Calculations with LDA in Quantum ESPRESSO were carried out for 6 crystals of three elements. The table gives the resulting effective electron mass and band gap. The crystal structures were relaxed beforehand with PBE. The mean atomic mass is not a product of the calculations. It is fixed by the chemical formula.

<table>
<tr><th>crystal</th><th>mean atomic mass (u)</th><th>electron mass (mₑ)</th><th>band gap (eV)</th></tr>
<tr><td>ZrPtGe (half-Heusler)</td><td>119.6</td><td>1.13</td><td>1.2</td></tr>
<tr><td>LiAlF4 (R-3m)</td><td>18.3</td><td>0.57</td><td>6.1</td></tr>
<tr><td>BaZrO3 (I4/mcm)</td><td>55.3</td><td>0.50</td><td>3.1</td></tr>
<tr><td>ZrSi5N8 (R-3m)</td><td>24.6</td><td>0.47</td><td>1.5</td></tr>
<tr><td>Si3Ge3N8 (P-6)</td><td>29.6</td><td>0.37</td><td>2.8</td></tr>
<tr><td>HfPtGe (half-Heusler)</td><td>148.7</td><td>0.21</td><td>0.9</td></tr>
</table>

The band gap ranges from 0.9 eV for HfPtGe to 6.1 eV for LiAlF4. Crystals with a higher mean atomic mass tend to have a smaller band gap. The tendency does not hold for BaZrO3 and ZrSi5N8. Although the mean atomic mass of BaZrO3 is higher (55.3 u, compared with 24.6 u), its band gap of 3.1 eV is larger than the 1.5 eV of ZrSi5N8.